The following table contains calculated maximum atomic spin moment and gap between filled and empty levels for 9 point defects in crystals that contain oxygen. The calculations were done with DD-r2SCANH in VASP 6.6.1. Prior to these calculations, the crystal structures were relaxed with HSE06.

```
crystal   crystal structure                                      defect  max. spin moment of an atom (μB)  gap between filled and empty levels (eV)
SiO2                 P6_322                   H-doped, cell of 36 atoms                              0.22                                     5.241
MgAl2O4                Cmcm                  As-doped, cell of 70 atoms                              0.41                                     4.031
BaAl2O4              P6_322                                      25% Pb                              0.23                                     2.722
Al4CO4               Cmc2_1                                    12.5% Pb                              0.30                                     3.239
Ga4CdO7                C2/c  Ga vacancy (site 2 of 2), cell of 23 atoms                              0.78                                     4.502
Sc2Ge2O7               C2/m                  In-doped, cell of 33 atoms                              0.72                                     4.402
Li3PO4               Pmn2_1                  Br-doped, cell of 32 atoms                              0.30                                     4.670
Sc6TeO12                R-3                  Pb-doped, cell of 38 atoms                              0.33                                     1.809
Al2O3                  R-3c                  Ag-doped, cell of 70 atoms                              0.85                                     4.355
```

In this table I see no clear relation between the gap between filled and empty levels and the maximum atomic spin moment. The smallest gap between filled and empty levels in this set is that of Pb-doped Sc6TeO12 (1.809 eV), and the largest is that of H-doped SiO2 (5.241 eV).